Below are the elastic constant C33, band gap and elastic constant C11 of 6 crystals that contain sulfur. None of these values is measured: each was calculated with PBE, using VASP.

```
crystal     structure  C33 (GPa)  band gap (eV)  C11 (GPa)
KLuS2            R-3m         80           2.35      96.51
Lu3CuTe2S3      P-62m         50           1.54      57.36
Pb3TeSeS         P3m1         67           0.58      78.69
ZnHgTeS           R3m         87           0.00      75.65
Hg2SeS           R-3m         88           0.00      85.70
Be2HgTe2S        P3m1        124           0.00      55.41
```

If the crystals are compared in pairs, the one with the higher elastic constant C33 usually has the smaller band gap. Compare KLuS2 with Lu3CuTe2S3: KLuS2 has the higher elastic constant C33 (80 GPa against 50 GPa) but the larger band gap (2.35 eV against 1.54 eV). Of the crystals in the table, 3 contain mercury. Their mean band gap is 0.00 eV, whereas that of the rest is 1.49 eV.